Here are 6 crystals that contain germanium with their band gap and maximum zone-centre phonon frequency without LO shift. Every value was computed with optB88-vdW, and the runs were done in VASP.

```
crystal,structure,band gap (eV),"max. phonon at Γ, no LO shift (cm⁻¹)"
GeSn,zinc blende,0.00,217.6
NbGe2,I4/mmm,0.00,207.5
WSiGe,I4mm,0.00,352.9
Ru4Si3Ge,R3,0.15,422.3
SiGe,wurtzite,0.42,396.0
GeCO4,I-4,4.13,951.4
```

The maximum zone-centre phonon frequency without LO shift spans from 207.5 cm⁻¹ for NbGe2 up to 951.4 cm⁻¹ for GeCO4. As a rule, though not without exceptions, a crystal with a larger band gap in this table also has a higher maximum zone-centre phonon frequency without LO shift. Compare SiGe with Ru4Si3Ge: the band gap is larger for SiGe (0.42 eV against 0.15 eV), while the maximum zone-centre phonon frequency without LO shift is lower (396.0 cm⁻¹ against 422.3 cm⁻¹).